Calculations with r2SCAN in GPAW supplied the effective electron mass and minimum direct gap shown here for 6 crystals of space group Fdd2. The mean atomic mass needs no calculation beyond the formula itself.

```
crystal  electron mass (mₑ)  minimum direct gap (eV)  mean atomic mass (u)
In2O3                   0.2                      1.2                    56
P2O5                    0.5                      6.6                    20
Ba3P4                   0.7                      0.7                    77
Sr3P4                   0.8                      1.3                    55
Au2O3                   0.9                      1.5                    88
BaTeF6                  4.0                      6.1                    47
```

In general, a higher mean atomic mass goes with a smaller minimum direct gap in this table. For Au2O3 (mean atomic mass 88 u, minimum direct gap 1.5 eV) and In2O3 (mean atomic mass 56 u, minimum direct gap 1.2 eV), the tendency fails: the higher mean atomic mass belongs to Au2O3, yet its minimum direct gap is larger.